Table of mean nearest-neighbour distance, degree of spin polarisation near the Fermi level and density for elemental crystals

We calculated the mean nearest-neighbour distance, degree of spin polarisation near the Fermi level and density of 8 elemental crystals with PBE, using Quantum ESPRESSO, and collected the results in this table.

| crystal | structure | mean nearest-neighbour distance (Å) | degree of spin polarisation (%) | density (g/cm³) |
|---|---|---|---|---|
| Co | hcp | 2.480 | 66 | 8.99 |
| Co | fcc | 2.488 | 74 | 8.99 |
| Ni | fcc | 2.488 | 80 | 8.95 |
| Ni | hcp | 2.486 | 84 | 8.93 |
| Co | bcc | 2.433 | 81 | 8.83 |
| Co | Fd-3m | 2.431 | 75 | 8.54 |
| Ni | Fd-3m | 2.433 | 72 | 8.49 |
| Fe | Fd-3m | 2.474 | 31 | 7.68 |

Among these, Ni (hcp) has the highest degree of spin polarisation near the Fermi level (84 %) and Fe has the lowest degree of spin polarisation near the Fermi level (31 %). Knowing the density of a crystal here doesn't tell you much about its degree of spin polarisation near the Fermi level.